### Calculated minimum direct gaps of crystals that contain cadmium

Calculated minimum direct gaps are given for 10 crystals that contain cadmium, using PBE as implemented in Quantum ESPRESSO. Prior to these calculations, the geometries were relaxed using PBEsol. Mean atomic masses follow directly from the chemical formulae and were not computed.

| crystal | structure | minimum direct gap (eV) | mean atomic mass (u) |
|---|---|---|---|
| Cd2SeS | P6_3mc | 0.735 | 84 |
| Cd4TeSe3 | P3m1 | 0.167 | 102 |
| MgZnCd2O4 | P3m1 | 0.236 | 47 |
| Cd2Sb2O7 | Fd-3m | 0.762 | 53 |
| Zn6CdHgS8 | P3m1 | 0.900 | 60 |
| CdSO4 | Cmcm | 3.489 | 35 |
| Zn2CdHgSe4 | P3m1 | 0.172 | 95 |
| Mg3Cd2O5 | I4/mmm | 2.197 | 38 |
| Cd2PbS3 | Cc | 2.092 | 88 |
| Mg3Zn2CdO6 | P3m1 | 1.676 | 34 |

Crystals with a higher mean atomic mass tend to have a smaller minimum direct gap. This does not hold for Cd2PbS3 and MgZnCd2O4: Cd2PbS3 has the higher mean atomic mass (88 u against 47 u), but its minimum direct gap is larger (2.092 eV against 0.236 eV). Among the 3 crystals that contain selenium, the mean minimum direct gap is 0.358 eV. For all others it is 1.622 eV.